## Crystals that contain oxygen and their calculated band gaps

We consider 10 crystals that contain oxygen. Their band gaps, given in the table, are results of WC calculations carried out in FLEUR. The structures on which these results rest had been relaxed with HSE06 beforehand. Unlike the other columns, the mean atomic mass is not calculated but obtained from the formula of each crystal.

```
crystal           mean atomic mass (u)  band gap (eV)
NaO (P4_2/mnm)                      19           2.30
MgTiO3 (R-3)                        24           3.66
TiO2 (rutile)                       27           1.89
KO (P4_2/mnm)                       28           1.77
MgGeO3 (Cmcm)                       29           2.96
ZrO2 (fluorite)                     41           3.33
ZrO2 (rutile)                       41           3.59
Rb2KNb3O9 (P3m1)                    42           2.68
Y2O3 (R-3c)                         45           4.44
Ta2O5 (Cmmm)                        63           2.21
```

For these crystals, knowing the mean atomic mass tells us little about the band gap. The band gap ranges from 1.77 eV for KO to 4.44 eV for Y2O3.